Density of states near the Fermi level, work function and net spin moment per atom of films that contain nickel

7 films that contain nickel with their density of states near the Fermi level, work function and net spin moment per atom, calculated with PBEsol in the unnamed code.

\begin{tabular}{lrrrrr}
\hline
crystal & crystal structure & film & DOS within 0.2 eV of the Fermi level (states/eV per atom) & work function (eV) & net moment per atom (μB) \\
\hline
Co3Ni2Ru(11-20) & P3m1 & 3.8 Å & 1.50 & 4.53 & 1.15 \\
Co2NiMo2(110) & I4/mmm & 5.5 Å & 1.42 & 4.66 & 0.63 \\
VNi3Rh5(100) & – & 8 Å, Ni at the surface & 1.53 & 4.61 & 0.13 \\
AlCoNiIr(110) & – & 8 Å, Ni at the surface & 1.24 & 5.15 & 0.47 \\
Fe3CoNiPd(010) & Cm & 5.4 Å & 1.06 & 4.76 & 1.90 \\
Fe2Ni(100) & C2/m & 18.4 Å & 0.95 & 5.03 & 1.86 \\
MnCoNiPt(110) & – & 8 Å, Mn at the surface & 1.12 & 5.03 & 1.58 \\
\hline
\end{tabular}

- AlCoNiIr(110) has the largest work function (5.15 eV), and Co3Ni2Ru(11-20) has the smallest work function (4.53 eV).
- Mostly, a crystal with a larger work function has a lower density of states near the Fermi level.
- Against the trend, AlCoNiIr(110) has a larger work function than Fe3CoNiPd(010), 5.15 eV against 4.76 eV, while its density of states near the Fermi level of 1.24 states/eV per atom is higher than the 1.06 states/eV per atom of Fe3CoNiPd(010).